## Point defects in crystals that contain oxygen: distance to the site's neighbours and maximum gap near the Fermi level

Calculated values of the distance to the site's neighbours and maximum gap near the Fermi level for 11 point defects in crystals that contain oxygen are collected in the table. The calculations used PBE in the unnamed code.

```
crystal   crystal structure                      defect  mean distance to neighbours (Å)  max. gap near the Fermi level (eV)
HfO2                 P2_1/c                       25% Y                             2.29                               4.296
ZnSnO3                 C2/m  Bi-doped, cell of 30 atoms                             2.28                               1.687
Mg2Zn5O7                R3m   Y-doped, cell of 42 atoms                             2.15                               0.622
ZrHfO4                 C2/m                      25% Sb                             2.15                               2.304
TiSn3O8                C222                    16.7% Sb                             2.09                               1.827
ZnCr2O4            I4_1/amd   N-doped, cell of 28 atoms                             1.94                               0.966
MgZn2O3              Cmc2_1  Ga-doped, cell of 24 atoms                             1.92                               1.380
SiGe3O8                P2/m  Al-doped, cell of 48 atoms                             1.91                               1.896
LiAgO                 P-42m  Zn-doped, cell of 24 atoms                             1.82                               0.430
MgZnO2                 P3m1  Al-doped, cell of 36 atoms                             1.82                               1.798
SiO2                     P1  Al-doped, cell of 48 atoms                             1.75                               5.427
```

Al-doped SiO2 has the largest maximum gap near the Fermi level in the table, 5.427 eV, and Zn-doped LiAgO the smallest, 0.430 eV. The distance to the site's neighbours and the maximum gap near the Fermi level show no clear relation in this table. Grouping the crystals helps here: the 5 that contain zinc have a mean maximum gap near the Fermi level of 1.291 eV, the rest a mean of 2.697 eV.